Using GPAW with LDA, I obtained electron affinity and effective hole mass for 17 sheets that contain sulfur. These are listed in the table. For the structures, I used those obtained earlier by relaxation with r2SCAN+D3(BJ).

```
crystal	form	electron affinity (eV)	hole mass (mₑ)
Zr2Se3S	3 layers	5.57	0.17
Hf3Se5S	2 layers	5.31	0.18
ZrSeS	2 layers	5.50	0.20
Hf3SeS5	2 layers	5.48	0.22
HfS2	2 layers	5.44	0.24
SnSeS	2 layers	5.56	0.38
PtSnS4	2 layers	5.30	0.43
Sn2SeS3	2 layers	5.39	0.44
W2Se3S	single layer	3.91	0.44
ZnPS3	2 layers	4.23	0.46
WS2	single layer	4.10	0.66
WSeS	2 layers	3.63	0.74
MoS2	2 layers	4.57	1.01
WMoSe2S2	2 layers	4.30	1.37
Ga2SeS	single layer	4.12	2.83
InS	3 layers	5.01	3.89
GaS	2 layers	3.97	3.95
```

I find the largest effective hole mass for GaS (3.95 mₑ) and the smallest for Zr2Se3S (0.17 mₑ). Sorting by electron affinity shows a tendency: the crystals with a larger electron affinity mostly have a smaller effective hole mass. This does not hold for InS and W2Se3S. Although InS has the larger electron affinity (5.01 eV against 3.91 eV), its effective hole mass of 3.89 mₑ is larger than that of W2Se3S, 0.44 mₑ. The electron affinity hardly separates W2Se3S from GaS (3.91 eV against 3.97 eV). The effective hole mass, however, does: 0.44 mₑ for W2Se3S, 3.95 mₑ for GaS.